**Crystals that contain nitrogen compared by elastic constant C33, Poisson's ratio and elastic constant C13**

The table lists the elastic constant C33, Poisson's ratio and elastic constant C13 of 8 crystals that contain nitrogen, calculated with PET-OMAD-S in UPET 0.3.1.

\begin{tabular}{lrrr}
\hline
crystal & C33 (GPa) & Poisson's ratio & C13 (GPa) \\
\hline
Ta2NbCN2 (P3m1) & 673.1 & 0.2497 & 163.64 \\
Zr2Nb2CN3 (P4mm) & 506.9 & 0.2531 & 90.81 \\
AlGa3InN5 (R3m) & 360.0 & 0.2804 & 85.44 \\
HfMoN (I-4m2) & 245.7 & 0.3040 & 175.24 \\
KLi3H8N4 (I-4) & 46.3 & 0.3389 & 7.04 \\
Hf3Si3N8 (P-6) & 350.5 & 0.3490 & 83.69 \\
Ga3In2AsN6 (P3m1) & 250.9 & 0.3561 & 85.28 \\
Sc3V3N8 (P-6) & 231.8 & 0.4568 & 98.20 \\
\hline
\end{tabular}

For most crystals in the table, a higher Poisson's ratio corresponds to a lower elastic constant C33. The trend is broken by Hf3Si3N8 and HfMoN. With 0.3490, Hf3Si3N8 has a higher Poisson's ratio than HfMoN with 0.3040, but the elastic constant C33 of Hf3Si3N8 (350.5 GPa) is higher than that of HfMoN (245.7 GPa).